Computed minimum optical phonon frequency and volume per atom for crystals of space group R-3m

Using the unnamed code and r2SCAN+D3(BJ), we obtained the minimum optical phonon frequency and volume per atom of 10 crystals of space group R-3m, listed in the table that follows. The mean atomic mass needs no calculation beyond the formula of each crystal.

| crystal | mean atomic mass (u) | min. optical phonon at Γ (cm⁻¹) | volume per atom (Å³) |
|---|---|---|---|
| Bi2Te3 | 160.15 | 38.6 | 35.1 |
| Sb2Te3 | 125.26 | 47.8 | 32.7 |
| In2Te3 | 122.49 | -40.9 | 30.8 |
| Bi2TeS2 | 121.94 | 44.3 | 28.9 |
| Cs2O | 93.94 | 53.1 | 32.7 |
| ScAuO2 | 68.48 | 112.5 | 13.6 |
| MgAl2Se4 | 56.31 | 41.8 | 23.8 |
| ZrS2 | 51.78 | 20.9 | 22.9 |
| ScInN2 | 46.95 | 142.2 | 11.9 |
| BaTiF6 | 37.40 | -44.7 | 14.1 |

On the whole, the mean atomic mass rises with the volume per atom. One exception is given by ZrS2 and ScAuO2: the volume per atom is larger for ZrS2 (22.9 Å³) than for ScAuO2 (13.6 Å³), while the mean atomic mass is lower for ZrS2 (51.78 u) than for ScAuO2 (68.48 u). Of the crystals listed, 4 contain tellurium. Their volume per atom averages 31.9 Å³, against 19.8 Å³ for the remaining ones. Of all the entries, Bi2Te3 reaches the largest volume per atom (35.1 Å³), while ScInN2 has the smallest volume per atom (11.9 Å³). In the table of phonon frequencies, a negative value stands for an imaginary mode. Where such a value appears, the structure is not stable as given.